### Calculated effective hole mass and band gap for crystals that contain silicon

The following table gives effective hole mass and band gap for 10 crystals that contain silicon, as calculated by CP2K at the PBE level. Before the property calculations, each structure was relaxed with PBEsol.

| crystal | structure | hole mass (mₑ) | band gap (eV) |
|---|---|---|---|
| Si4Ge5Sn | Cm | 0.1 | 0.35 |
| Si5Ge | Pm | 0.2 | 0.62 |
| Si5SnC6 | Cm | 0.6 | 0.91 |
| Ti2Si3C5 | P3m1 | 0.9 | 1.22 |
| Ti2SiPbO8 | P3m1 | 3.4 | 1.87 |
| SiGe5N8 | R-3m | 0.8 | 2.20 |
| Hf2TiSiO8 | Imm2 | 1.8 | 2.26 |
| HfSiGe4Sn2O16 | P1 | 4.6 | 3.06 |
| Si3SnO8 | Immm | 1.4 | 3.44 |
| SiGeO4 | Pc | 2.6 | 4.19 |

The largest value of effective hole mass belongs to HfSiGe4Sn2O16 (4.6 mₑ), the smallest to Si4Ge5Sn (0.1 mₑ). Crystals with a larger effective hole mass tend to have a larger band gap. The tendency does not hold for Ti2SiPbO8 compared with Si3SnO8. Although Ti2SiPbO8 has the larger effective hole mass (3.4 mₑ, against 1.4 mₑ for Si3SnO8), its band gap of 1.87 eV is smaller than the 3.44 eV of Si3SnO8. A further exception is HfSiGe4Sn2O16, which has the larger effective hole mass (4.6 mₑ against 2.6 mₑ for SiGeO4), yet its band gap is smaller than that of SiGeO4 (3.06 eV against 4.19 eV). The 5 crystals that contain oxygen have a mean effective hole mass of 2.8 mₑ. For the others, the mean is 0.5 mₑ.